## Volume per atom, band gap and formation energy of crystals that contain calcium

The following 10 crystals that contain calcium are listed with their volume per atom, band gap and formation energy, as calculated in VASP with LDA.

```
crystal        structure  volume per atom (Å³)  band gap (eV)  formation energy (eV/atom)
Ca3Fe2O6          I4/mmm                 11.05          0.000                     −2.5520
Ca2LiLaTi4O12     I4/mmm                 11.12          1.899                     −3.4592
SrCaTi2O6         P4/mmm                 11.29          1.815                     −3.5607
Ca2TiSnO6           I4/m                 11.49          3.304                     −3.0834
CaZr2PbO6         P4/mmm                 13.65          2.917                     −3.1597
Ca2TaBiO6         P4/mmm                 14.37          0.000                     −2.4826
CaFe2AsP            I4mm                 14.44          0.000                     −0.8879
Ca2CuCl2O2        I4/mmm                 14.88          0.000                     −2.3915
Ca3Tl2Cd           P-3m1                 26.06          0.000                     −0.5250
CaY4CdSe8          F-43m                 28.11          1.140                     −1.6930
```

Of the crystals listed, CaY4CdSe8 has the largest volume per atom and Ca3Fe2O6 the smallest. Volume per atom and formation energy tend to rise together: where volume per atom is larger, formation energy is mostly higher.

Compare SrCaTi2O6 and Ca3Fe2O6: volume per atom 11.29 Å³ against 11.05 Å³, formation energy −3.5607 eV/atom against −2.5520 eV/atom. Here the larger volume per atom comes with a formation energy that is lower. The volume per atom of Ca2TaBiO6 (14.37 Å³) is close to that of CaFe2AsP (14.44 Å³). Their formation energies differ clearly: −2.4826 eV/atom against −0.8879 eV/atom. Crystals that contain oxygen (7 of them) average 12.55 Å³ in volume per atom. The remaining crystals average 22.87 Å³.

As is usual for LDA, the band gaps here are likely smaller than measured ones.